# Calculated minimum direct gap and ionisation energy for films that contain arsenic

Listed below are 13 films that contain arsenic with their minimum direct gap and ionisation energy, all calculated in CP2K with PBE+D4. All structures come from an earlier relaxation with PBE.

| crystal | crystal structure | film | minimum direct gap (eV) | ionisation energy (eV) |
|---|---|---|---|---|
| CdAs(001) | Pbca | 12.2 Å | 0.49 | 4.4 |
| GaCuAsCl(010) | Cc | 11.8 Å | 0.88 | 4.7 |
| In2SbAs(100) | Pmn2_1 | 9.1 Å | 0.75 | 4.7 |
| InAs(110) | zinc blende | 8.7 Å | 0.81 | 4.9 |
| AlGa2As3(11-20) | P3m1 | 10.2 Å | 1.16 | 4.9 |
| In2AsP(11-20) | R3m | 8.6 Å | 1.02 | 5.0 |
| GaInAsP(11-20) | R3m | 10.3 Å | 0.95 | 5.1 |
| Ga2InAsP2(100) | Imm2 | 8.1 Å | 1.37 | 5.2 |
| Ga5As2P3(100) | I-4m2 | 7.9 Å | 1.36 | 5.2 |
| GaCuAsBr(11-20) | R3m | 4.1 Å | 1.74 | 5.3 |
| Al5As3P2(11-20) | R3m | 6.0 Å | 0.36 | 5.3 |
| Al2InAs2P(100) | Imm2 | 4.1 Å | 2.03 | 5.7 |
| Al4SbAsP2(010) | Cm | 4.1 Å | 2.07 | 5.8 |

- The highest ionisation energy is found for Al4SbAsP2(010) and the lowest for CdAs(001), with 5.8 eV and 4.4 eV.
- A larger minimum direct gap mostly goes with a higher ionisation energy.
- One exception is AlGa2As3(11-20). It has a larger minimum direct gap than Al5As3P2(11-20), 1.16 eV against 0.36 eV, but a lower ionisation energy, 4.9 eV against 5.3 eV.
- For the 7 crystals that contain phosphorus, the mean ionisation energy comes to 5.3 eV. For the others it comes to 4.8 eV.